The maximum gap near the Fermi level, distance to the site's neighbours and change in volume per atom in this table rest on calculations with PBEsol in the unnamed code and cover 18 point defects in crystals that contain sulfur.

```
crystal       crystal structure                                                             defect  max. gap near the Fermi level (eV)  mean distance to neighbours (Å)  change in volume (%)
AgCSN                      Pnnm                                         Te-doped, cell of 32 atoms                                1.96                           2.0315                   4.1
Sr4Te3S                   Pm-3m                                         Ba-doped, cell of 32 atoms                                1.67                           3.3130                   1.2
MgZnCd2S4                    Pm                                                           6.25% Cl                                1.60                           2.6594                   1.8
AlAgS2                     P3m1                                                             25% Se                                1.23                           2.4746                   4.1
Ag5PS4Cl2                  Amm2                                         Ge-doped, cell of 48 atoms                                1.22                           2.2323                   0.7
InPS4                        C2                    5% As, +0.75% biaxial strain in the (100) plane                                1.17                           2.3056                   0.3
CdS                 zinc blende                                         Gd-doped, cell of 32 atoms                                1.14                           2.6445                   2.2
Zn5HgSeS5                  P3m1                                         Te-doped, cell of 48 atoms                                0.95                           2.5504                   1.7
MgZnCd2TeS3                  Pm                                         In-doped, cell of 32 atoms                                0.93                           2.6579                   1.2
GeSnSeS3                     P1                                         Cl-doped, cell of 36 atoms                                0.75                           2.6014                   1.3
Zn3HgS4                      Pm  Sb-doped, +2% biaxial strain in the (010) plane, cell of 32 atoms                                0.72                           2.5715                   0.8
Y2CdS4                   spinel                                         In-doped, cell of 28 atoms                                0.72                           2.5540                   0.3
Cd3Se2S                      Cm                                          P-doped, cell of 36 atoms                                0.55                           2.4835                  −0.1
Zn2CdHgSe2S2                 Pm                                         In-doped, cell of 32 atoms                                0.41                           2.5799                   0.9
Cd8Se3S5                   P3m1                                                           4.17% Al                                0.39                           2.4247                  −0.2
In2S3                      R-3c                                         Se-doped, cell of 40 atoms                                0.37                           2.7025                   0.7
Pb3Se2S                    Immm                                         Al-doped, cell of 30 atoms                                0.31                           2.5923                  −2.0
BaLa2MnS5                I4/mcm                                         Lu-doped, cell of 36 atoms                                0.21                           2.8761                  −1.3
```

Compare AlAgS2 with 25% Se and Ge-doped Ag5PS4Cl2. Their maximum gaps near the Fermi level almost agree, 1.23 eV against 1.22 eV, but their changes in volume per atom differ clearly, 4.1 % against 0.7 %. In most pairs of crystals, the one with the larger maximum gap near the Fermi level also has the larger change in volume per atom. Against the trend, the change in volume per atom of Ge-doped Ag5PS4Cl2 is smaller than that of Cl-doped GeSnSeS3, 0.7 % against 1.3 %, although its maximum gap near the Fermi level is larger, 1.22 eV against 0.75 eV. Among the crystals that contain silver, 3 in number, the change in volume per atom averages 3.0 %. Among the rest it averages 0.6 %.